Calculated distance to the site's neighbours and change in volume per atom of point defects in crystals that contain selenium

The table brings together 7 point defects in crystals that contain selenium and their distance to the site's neighbours and change in volume per atom, every figure the result of a calculation with PET-MAD-S 1.6+D3(BJ), run in UPET 0.3.1.

```
crystal       crystal structure                      defect  mean distance to neighbours (Å)  change in volume (%)
HfSe2                 CdI2 type                       25% P                           2.5742                −5.213
ZnCu2GeSe2S2             Pmn2_1                       25% I                           2.7588                 7.022
MgZn2CdSe4                   Pm                    12.5% Ga                           2.4630                 0.584
MgH2SeO5                   C2/c  Te-doped, cell of 36 atoms                           1.8191                 2.513
Bi4Se3                     R-3m  Cl-doped, cell of 28 atoms                           2.9520                 0.333
Ga3InSe3S                  P3m1  Cd-doped, cell of 32 atoms                           2.5922                −0.632
SbSeI                      Pnma                    12.5% Mg                           2.7629                −0.086
```

The distance to the site's neighbours spans the range from 1.8191 Å for Te-doped MgH2SeO5 to 2.9520 Å for Cl-doped Bi4Se3. In this table, the distance to the site's neighbours does not rise or fall in any consistent way with the change in volume per atom.